## Calculated degree of spin polarisation near the Fermi level, density of states near the Fermi level and net spin moment per atom of crystals that contain nickel

The degree of spin polarisation near the Fermi level, density of states near the Fermi level and net spin moment per atom of 13 crystals that contain nickel are listed below. They were computed with SIESTA, using RPBE. The geometry of each crystal was relaxed beforehand, using PBE. Whether each crystal can be made is not settled by such calculations. Some of them exist only on paper.

| crystal | structure | degree of spin polarisation (%) | DOS within 0.2 eV of the Fermi level (states/eV per atom) | net moment per atom (μB) |
|---|---|---|---|---|
| NiO | rock salt | 15.69 | 0.4 | 0.94 |
| HfCoNiSi2 | I-4m2 | 2.61 | 0.7 | 0.11 |
| FeNi | P4mm | 55.87 | 0.7 | 1.63 |
| Fe7NiN2 | P4/mmm | 65.46 | 0.8 | 1.83 |
| VFeNi3Pt3 | P-4m2 | 9.39 | 0.8 | 0.73 |
| Fe2NiPt | P2/m | 62.56 | 0.9 | 1.64 |
| Fe3Co2Ni | Cmmm | 68.94 | 0.9 | 2.10 |
| FeNi3PdPt3 | P-4m2 | 46.32 | 0.9 | 0.81 |
| Fe2CoNi | Pmmm | 69.55 | 1.0 | 1.90 |
| InNi3 | Cu3Au type | 57.75 | 1.0 | 0.18 |
| Fe2CoNi | R3m | 70.64 | 1.1 | 1.88 |
| MnCo2Ni | Pmm2 | 2.99 | 1.4 | 1.62 |
| NiPt | P4/mmm | 63.53 | 1.5 | 0.56 |

The net spin moment per atom ranges from 0.11 μB for HfCoNiSi2 to 2.10 μB for Fe3Co2Ni. Crystals with a higher degree of spin polarisation near the Fermi level mostly have a larger net spin moment per atom as well. There are exceptions. InNi3 does not fit the pattern when set beside MnCo2Ni. Its degree of spin polarisation near the Fermi level is higher (57.75 % against 2.99 %). Its net spin moment per atom is smaller (0.18 μB against 1.62 μB). Fe2NiPt and NiPt are close in degree of spin polarisation near the Fermi level (62.56 %, 63.53 %). They differ clearly in net spin moment per atom (1.64 μB, 0.56 μB). The mean net spin moment per atom is 1.56 μB for the 8 crystals that contain iron. It is 0.68 μB for the remaining crystals.